## Calculated ionisation energy, minimum direct gap and electron affinity for films with (11-20) faces

Using CP2K with optB88-vdW, the ionisation energy, minimum direct gap and electron affinity were calculated for 12 films with (11-20) faces, and the results are collected in the table below. The crystal structures used here had been relaxed beforehand with a different method, PBEsol.

| crystal | crystal structure | film | ionisation energy (eV) | minimum direct gap (eV) | electron affinity (eV) |
|---|---|---|---|---|---|
| BaCaF4(11-20) | R-3m | 8.3 Å | 6.72 | 5.617 | 1.102 |
| SnC(11-20) | wurtzite | 5.3 Å, H-capped | 5.25 | 3.712 | 1.995 |
| Ga2PN(11-20) | R3m | 3.5 Å | 5.92 | 2.500 | 3.554 |
| Al2GaP3(11-20) | P3m1 | 3.9 Å | 6.05 | 2.331 | 3.864 |
| SiGe2Sn(11-20) | R3m | 8.2 Å, H-capped | 4.43 | 1.253 | 3.327 |
| HfTeO(11-20) | P3m1 | 8.8 Å | 5.62 | 1.212 | 4.500 |
| Al2SbAs(11-20) | R3m | 10.5 Å | 5.21 | 1.086 | 4.604 |
| Mg3P2(11-20) | P-3m1 | 12.4 Å | 4.57 | 0.922 | 3.652 |
| SrAlGeH(11-20) | P3m1 | 8.5 Å | 4.10 | 0.872 | 3.546 |
| Ga3In2As5(11-20) | R3m | 6.2 Å | 4.98 | 0.663 | 4.635 |
| TlBiTeSe(11-20) | R3m | 6.6 Å | 4.52 | 0.352 | 4.301 |
| AlInSbAs(11-20) | R3m | 6.5 Å | 5.04 | 0.263 | 4.880 |

Crystals with a larger minimum direct gap mostly have a smaller electron affinity, although this is a tendency and not a strict rule. Al2GaP3(11-20) and SrAlGeH(11-20) go against this tendency. Al2GaP3(11-20) has the larger minimum direct gap of the two (2.331 eV against 0.872 eV), but its electron affinity (3.864 eV) is larger than that of SrAlGeH(11-20) (3.546 eV).

Taking only the 3 crystals that contain arsenic, the mean minimum direct gap comes out as 0.671 eV, compared with 2.086 eV for the remaining ones. BaCaF4(11-20) has the largest minimum direct gap in the table (5.617 eV), while the smallest minimum direct gap belongs to AlInSbAs(11-20) (0.263 eV).